Band gap, lattice parameter b, density and lattice parameter c of crystals of space group P-1 that contain silicon

The table covers 6 crystals of space group P-1 that contain silicon. Its columns give the band gap, lattice parameter b, density and lattice parameter c, as calculated with PBEsol in SIESTA.

```
crystal     band gap (eV)  b (Å)  density (g/cm³)  c (Å)
NiPd2PtSi4          0.000   5.94              8.5   6.88
HfSiSn2O8           2.139   4.99              7.7   5.03
ZrTiSi4             0.000   5.12              4.6   7.24
Ba2Si3Ge            0.000   6.56              4.7   7.83
HfSi2SnO8           2.364   5.28              6.7   5.29
HfSiGeSnO8          1.747   5.48              6.9   5.48
```

The lattice parameter c and the lattice parameter b tend to rise together. A larger lattice parameter c usually goes with a larger lattice parameter b. ZrTiSi4 and HfSiGeSnO8 are an exception. ZrTiSi4 has the larger lattice parameter c (7.24 Å against 5.48 Å). Yet its lattice parameter b is smaller, at 5.12 Å against 5.48 Å. The lattice parameter b of Ba2Si3Ge is 6.56 Å. This is the largest value in the table. The lattice parameter b of HfSiSn2O8 is the smallest, at 4.99 Å.

PBEsol usually gives band gaps that are smaller than those found by measurement. The calculations say nothing about whether every crystal here can be made. Some have so far been described only on paper.